Using the unnamed code with r2SCAN+SOC, the mean nearest-neighbour distance, density and density of states near the Fermi level were computed for 17 crystals of three elements. The table below summarises the results.

\begin{tabular}{lrrr}
\hline
crystal & mean nearest-neighbour distance (Å) & density (g/cm³) & DOS within 0.2 eV of the Fermi level (states/eV per atom) \\
\hline
VSiC2 (R3m) & 1.90 & 3.920 & 0.5 \\
WSiC2 (R3m) & 1.93 & 8.439 & 0.4 \\
MoSiC2 (R3m) & 1.93 & 5.296 & 0.4 \\
LuPd2Sn (Heusler) & 2.88 & 11.381 & 0.4 \\
CuSiP2 (I-42d) & 2.26 & 3.597 & 0.5 \\
AlInAu6 (P4/mmm) & 2.86 & 15.737 & 0.3 \\
YPd2Ge2 (I4/mmm) & 2.61 & 8.157 & 0.5 \\
TiTaSi4 (F222) & 2.53 & 6.656 & 0.2 \\
TiMoSi4 (F222) & 2.50 & 5.189 & 0.3 \\
TiNbSi4 (F222) & 2.54 & 4.903 & 0.2 \\
TiWSi4 (F222) & 2.50 & 6.970 & 0.3 \\
TiPd2Sn (Heusler) & 2.78 & 9.536 & 0.6 \\
SiSnP2 (I-42d) & 2.40 & 3.996 & 0.1 \\
NbSiC2 (R3m) & 1.96 & 4.894 & 0.4 \\
ScPd2Sn (Heusler) & 2.83 & 8.948 & 0.4 \\
Sc2TiN3 (P-3m1) & 2.18 & 4.681 & 0.2 \\
Sc2ZrN3 (P-3m1) & 2.26 & 5.327 & 0.2 \\
\hline
\end{tabular}

The density and the mean nearest-neighbour distance generally rose together: a higher density mostly went with a larger mean nearest-neighbour distance. One exception was WSiC2, whose density of 8.439 g/cm³ was higher than the 4.903 g/cm³ of TiNbSi4, while its mean nearest-neighbour distance, 1.93 Å, was smaller than that of TiNbSi4, 2.54 Å. Of the crystals in the table, AlInAu6 had the highest density, at 15.737 g/cm³, and CuSiP2 the lowest, at 3.597 g/cm³.